## Calculated change in volume per atom, maximum gap near the Fermi level and distance to the site's neighbours of point defects in crystals that contain silicon

Each row of the table corresponds to one of 11 point defects in crystals that contain silicon and gives its change in volume per atom, maximum gap near the Fermi level and distance to the site's neighbours. The values were calculated with r2SCAN using VASP 6.6.1.

| crystal | crystal structure | defect | change in volume (%) | max. gap near the Fermi level (eV) | mean distance to neighbours (Å) |
|---|---|---|---|---|---|
| SiO2 | P3_121 | B-doped, cell of 27 atoms | −3.6 | 6.2 | 1.463 |
| SiC | R3m | 4.76% N | −0.5 | 2.0 | 1.908 |
| ZrSiC2 | P6_3mc | 6.25% N | −0.5 | 1.1 | 2.018 |
| Si4Ge | R3m | As-doped, cell of 30 atoms | −0.3 | 0.6 | 2.421 |
| Si6GeC5 | P31m | P-doped, cell of 36 atoms | 0.2 | 1.0 | 2.030 |
| Si3Ge2SnN8 | Pm | Cr-doped, cell of 28 atoms | 0.4 | 1.3 | 1.850 |
| SnSiO4 | Pc | 6.25% N | 0.7 | 2.0 | 1.744 |
| HfSiO4 | I4_1/amd | 16.7% Al | 1.2 | 5.8 | 1.722 |
| SiGe | C2/m | 8.33% Sb | 1.9 | 0.7 | 2.596 |
| Al2SiO5 | Pnma | Zn-doped, cell of 32 atoms | 2.2 | 5.4 | 2.028 |
| Mg3In2SiO8 | Cm | Br-doped, cell of 28 atoms | 12.1 | 2.0 | 2.425 |

Across the table, crystals with a larger maximum gap near the Fermi level tend to have a smaller distance to the site's neighbours, although the trend is not strict. One departure from this trend is Zn-doped Al2SiO5: its maximum gap near the Fermi level of 5.4 eV is larger than that of Cr-doped Si3Ge2SnN8 (1.3 eV), yet its distance to the site's neighbours, 2.028 Å, is larger than the 1.850 Å of Cr-doped Si3Ge2SnN8. For the 4 crystals that contain germanium, the mean distance to the site's neighbours comes to 2.224 Å, against 1.901 Å for the other entries. Of all entries, SiGe with 8.33% Sb has the largest distance to the site's neighbours, at 2.596 Å, while B-doped SiO2 has the smallest distance to the site's neighbours, at 1.463 Å.